## Calculated change in volume per atom and distance to the site's neighbours, point defects in crystals that contain carbon

The table lists change in volume per atom and distance to the site's neighbours for 14 point defects in crystals that contain carbon. I calculated all values with PET-MAD-S 1.6 in UPET 0.3.1.

```
crystal      crystal structure                                             defect  change in volume (%)  mean distance to neighbours (Å)
VGaC2                     P3m1                         Ge-doped, cell of 32 atoms                 -0.35                             1.99
SiC                     P6_3mc                                            12.5% B                  2.83                             2.01
MoSi4C5                   P3m1                                              20% N                 -2.38                             2.02
Si4SnC5                   P3m1                         Nb-doped, cell of 40 atoms                 -0.93                             2.03
Nb2Si3C5                  Imm2                                               4% B                  0.72                             2.05
Si2GeC                     R3m                                              25% P                 -1.61                             2.09
VMoC                        Cm  12.5% Nb, +1% biaxial strain in the (11-20) plane                  0.93                             2.13
Si2Ge3Sn2C                Pmm2                                           12.5% Ga                 -1.67                             2.14
Ti4TaC5                   R-3m                                              20% N                 -0.85                             2.22
ZrTaAlC                  P-6m2                                             25% Hf                 -0.70                             2.25
La2Hf3CN4                 R-3m                                              25% O                 -0.09                             2.28
HfTa4C5                   C2/m                          P-doped, cell of 30 atoms                  3.09                             2.45
Zr2Hf2C3                   R3m                                           8.33% Cl                  2.11                             2.52
Cs2LiIrC6N6              Fm-3m                          K-doped, cell of 32 atoms                 -0.68                             3.83
```

I find no clear relation between the change in volume per atom and the distance to the site's neighbours in this table. The distance to the site's neighbours ranges from 1.99 Å for Ge-doped VGaC2 to 3.83 Å for K-doped Cs2LiIrC6N6.